### Crystals that contain strontium and their computed volume per atom and minimum direct gap

I calculated the volume per atom and minimum direct gap of 12 crystals that contain strontium with optB86b-vdW, using VASP, and put the results in the table below. The mean atomic mass in the table is taken from the formula and is not a calculation result.

```
crystal           structure  volume per atom (Å³)  minimum direct gap (eV)  mean atomic mass (u)
SrTiO3     cubic perovskite                12.020                    2.151                    37
SrMg2O3                Immm                12.305                    3.398                    31
SrCaO4                 I422                12.634                    2.997                    32
Sr2TiSnO6              Pmm2                12.856                    2.773                    44
SrSnO3     cubic perovskite                13.617                    2.074                    51
SrHfO3     cubic perovskite                13.927                    4.074                    63
SrZrO3     cubic perovskite                14.304                    3.650                    45
SrCu2O2            I4_1/amd                14.633                    1.865                    49
SrS               rock salt                27.102                    2.888                    60
Sr2AuSb             Heusler                29.904                    0.742                   123
SrSe              rock salt                30.366                    2.735                    83
BaSrTe2                R-3m                39.651                    2.122                   120
```

Crystals with a larger volume per atom mostly have a higher mean atomic mass as well, though not in every case. I'd point to SrZrO3 and SrSnO3 as one exception. The volume per atom is 14.304 Å³ for SrZrO3 and 13.617 Å³ for SrSnO3, while the mean atomic mass is 45 u for SrZrO3 and 51 u for SrSnO3, so the mean atomic mass of SrZrO3 is lower despite its larger volume per atom.

The 8 crystals that contain oxygen have a mean volume per atom of 13.287 Å³, the others one of 31.756 Å³. If you follow one element down its group, SrTiO3 12.020 Å³, SrZrO3 14.304 Å³, SrHfO3 13.927 Å³, the volume per atom neither rises nor falls consistently.